Calculated formation energies of crystals of space group I4/mcm

Calculations with SevenNet-0 in SevenNet were carried out for 8 crystals of space group I4/mcm. The table gives the resulting formation energies. The mean atomic mass requires no calculation of the crystal, as it is fixed by the chemical formula.

```
crystal  mean atomic mass (u)  formation energy (eV/atom)
Ir3Ge                     162                     -0.0562
CuIr2                     149                      0.3337
In2Co                      96                     -0.0126
GaBiO3                     65                     -1.4593
SrHfO3                     63                     -3.4254
SrZrO3                     45                     -3.2636
CdCuF4                     42                     -1.8372
SrTiO3                     37                     -3.1846
```

- No crystal in the table exceeds the formation energy of CuIr2, which is 0.3337 eV/atom, and none falls below that of SrHfO3, which is -3.4254 eV/atom.
- A higher mean atomic mass mostly goes together with a higher formation energy in this table.
- Not every pair follows the trend, however. SrHfO3 has a higher mean atomic mass than CdCuF4, with 63 u compared with 42 u, but its formation energy of -3.4254 eV/atom is lower than the -1.8372 eV/atom of CdCuF4.
- Averaged over the 3 crystals that contain strontium, the formation energy is -3.2912 eV/atom. For the others, the average is -0.6063 eV/atom.
- The formation energy decreases monotonically in the series SrTiO3 -3.1846 eV/atom, SrZrO3 -3.2636 eV/atom, SrHfO3 -3.4254 eV/atom, where only one element varies, down a group of the periodic table.